I ran MS2 calculations in GPAW for 11 crystals of space group P4mm, and the table collects the resulting band gaps. I used crystal structures that had already been relaxed with PBE. Unlike the other values, the mean atomic mass comes straight from the chemical formula.

```
crystal,band gap (eV),mean atomic mass (u)
TaCoPtRu,0.0,134.0
Na2Tl2PBr,0.3,94.3
Cs2Na2PBr,0.8,70.4
PbTiO3,2.2,60.6
BaSc2Si2,0.9,56.7
Ti4CoNiCu2,0.0,54.5
SrSc2Si2,0.7,46.7
YSc2InN4,0.7,43.7
KLiHI,4.4,43.5
CaSc2Si2,0.4,37.2
MgSc2Si2,0.0,34.1
```

I looked for a link between the band gap and the mean atomic mass in these crystals and did not find a clear one. In the series MgSc2Si2 0.0 eV, CaSc2Si2 0.4 eV, SrSc2Si2 0.7 eV, BaSc2Si2 0.9 eV, one element is replaced by its heavier neighbour in the same group each time, and the band gap goes up each time. Calculations like these cannot tell us whether all of these crystals can actually be made, and some of them exist only on paper.